The table lists work function and density of states near the Fermi level for 9 films with (110) faces, calculated with LDA in Quantum ESPRESSO 7.5. Atomic positions and cell parameters were taken from a preceding PBE relaxation.

\begin{tabular}{lrrrr}
\hline
crystal & crystal structure & film & work function (eV) & DOS within 0.2 eV of the Fermi level (states/eV per atom) \\
\hline
Pt(110) & fcc & 5.6 Å & 5.8 & 1.98 \\
Fe2CoAu(110) & Pmmm & 4.3 Å & 5.2 & 1.16 \\
In2Sb(110) & – & 15 Å, Sb at the surface & 4.9 & 0.58 \\
Al2AgPd(110) & Heusler & 11.1 Å & 4.8 & 0.28 \\
AlFe(110) & CsCl type & 10.2 Å & 4.8 & 1.05 \\
NiCuAgSn(110) & F-43m & 8.9 Å & 4.7 & 0.46 \\
MgPtSb(110) & half-Heusler & 11.2 Å & 4.6 & 0.40 \\
AgPb(110) & CsCl type & 15.5 Å & 4.3 & 0.46 \\
In(110) & – & 15 Å, In at the surface & 4.1 & 0.45 \\
\hline
\end{tabular}

Of all entries, Pt(110) has the largest work function, 5.8 eV, and In(110) the smallest, 4.1 eV. In general, where the work function is larger, the density of states near the Fermi level is higher too. Compare Al2AgPd(110) (work function 4.8 eV, density of states near the Fermi level 0.28 states/eV per atom) with AgPb(110) (work function 4.3 eV, density of states near the Fermi level 0.46 states/eV per atom). Here the crystal with the larger work function has the lower density of states near the Fermi level.